## Crystals that contain oxygen: band gap, effective hole mass and effective electron mass

Band gap, effective hole mass and effective electron mass, calculated with r2SCAN in Quantum ESPRESSO, for 8 crystals that contain oxygen. Values are below. Geometry came from an earlier relaxation with PBEsol, not with the method used here.

| crystal | band gap (eV) | hole mass (mₑ) | electron mass (mₑ) |
|---|---|---|---|
| ZrO2 (fluorite) | 4.0 | 0.70 | 0.830 |
| HfO2 (P4_2/nmc) | 4.8 | 1.16 | 0.777 |
| LiTaO3 (R-3) | 4.6 | 1.72 | 2.845 |
| TiSiO4 (Cmmm) | 1.6 | 1.74 | 0.878 |
| Na6BrClO2 (Fm-3m) | 2.6 | 1.78 | 0.349 |
| ZrTiO4 (Pmma) | 2.6 | 1.80 | 0.785 |
| ZrHfO4 (Pc) | 4.5 | 1.83 | 2.330 |
| Si2N2O (Cmc2_1) | 5.4 | 2.43 | 0.443 |

Si2N2O has the largest band gap in the table, 5.4 eV. TiSiO4 has the smallest, 1.6 eV. Effective hole mass shows no clear dependence on band gap in these rows.